Formation energy and mean nearest-neighbour distance for a set of crystals that contain ruthenium

The table below lists the formation energy and mean nearest-neighbour distance of 7 crystals that contain ruthenium, all calculated at the optPBE-vdW level with VASP.

| crystal | structure | formation energy (eV/atom) | mean nearest-neighbour distance (Å) |
|---|---|---|---|
| Ru2SiGe3 | P3m1 | 0.182 | 2.4640 |
| Ru2SiGe | P3m1 | −0.311 | 2.5556 |
| Ru2SiGe | P-3m1 | −0.320 | 2.5309 |
| Al3Ru2 | P-3m1 | −0.470 | 2.5141 |
| Al3NiCuRu | P3m1 | −0.506 | 2.5423 |
| Al3CoNiRu | P3m1 | −0.646 | 2.5020 |
| Al3NiIrRu | P3m1 | −0.777 | 2.5492 |

Of the crystals in the table, Ru2SiGe (P3m1) has the largest mean nearest-neighbour distance, at 2.5556 Å, and Ru2SiGe3 the smallest, at 2.4640 Å. One looks in vain here for a systematic link between the mean nearest-neighbour distance and the formation energy.